Computed values of minimum direct gap, effective hole mass, effective electron mass and volume per atom for crystals that contain sulfur

Listed below are the minimum direct gap, effective hole mass, effective electron mass and volume per atom of 14 crystals that contain sulfur. None of the values is taken from experiment: each was calculated with PBEsol, with VASP used for the runs.

```
crystal	structure	minimum direct gap (eV)	hole mass (mₑ)	electron mass (mₑ)	volume per atom (Å³)
Cu8SO3	P-42m	0.68	0.343	0.352	14.017
MgSc4ZnS8	F-43m	0.87	0.476	0.351	20.634
Zn6TeSe3S2	Pm	0.90	0.260	0.110	22.166
ZnCd4SeS4	Cm	0.94	0.283	0.106	24.232
Zn3CdSeS3	Amm2	1.03	0.324	0.134	21.332
BiS2	C2/m	1.20	0.298	0.346	23.163
Zn5CdSe2S4	P3m1	1.33	0.334	0.132	21.145
Li2In2Te3S	C2	1.38	0.334	0.203	29.555
MgBeCd2S4	P3m1	1.70	0.501	0.210	21.551
Be4CdSe3S2	I-4m2	2.04	0.711	0.343	17.641
ScNbS4	I-4	2.06	1.966	1.551	26.640
BaNa4S2Cl2	P4/mmm	2.36	1.281	0.361	29.526
Zn3Al2S6	R3	2.60	1.106	0.220	20.249
Be4CdS5	I-4m2	2.65	0.606	0.430	15.962
```

The effective electron mass ranges from 0.106 mₑ for ZnCd4SeS4 to 1.551 mₑ for ScNbS4. On the whole, a larger effective electron mass is accompanied by a larger effective hole mass, though some exceptions occur. The trend does not hold for Cu8SO3 and Zn3Al2S6: although Cu8SO3 has the larger effective electron mass of the two (0.352 mₑ against 0.220 mₑ), its effective hole mass of 0.343 mₑ is smaller than the 1.106 mₑ of Zn3Al2S6.